The table below gives the minimum direct gap and longitudinal speed of sound of 9 crystals that contain indium, as calculated with r2SCAN+D3(BJ)-ATM in the unnamed code.

```
crystal,structure,minimum direct gap (eV),longitudinal speed of sound (km/s)
ScInO3,R3c,3.5,7.1
In4SbP3,P-43m,0.4,4.5
In3AsP2,Imm2,0.7,4.7
InP,zinc blende,1.1,4.9
GaIn3As3P,Amm2,0.4,4.5
ScInN2,P3m1,1.8,6.3
YScInN3,Imm2,2.0,7.3
Al2InSbP2,P3m1,1.0,5.5
InAs,zinc blende,0.1,4.2
```

The highest longitudinal speed of sound in the table is found for YScInN3 (7.3 km/s), and the lowest for InAs (4.2 km/s). Where the minimum direct gap is larger, the longitudinal speed of sound is mostly higher too.

Against this tendency, ScInO3 has a larger minimum direct gap than YScInN3 (3.5 eV against 2.0 eV) and still a lower longitudinal speed of sound (7.1 km/s against 7.3 km/s). Averaged over the 3 crystals that contain scandium, the longitudinal speed of sound comes to 6.9 km/s. The other crystals give a mean of 4.7 km/s.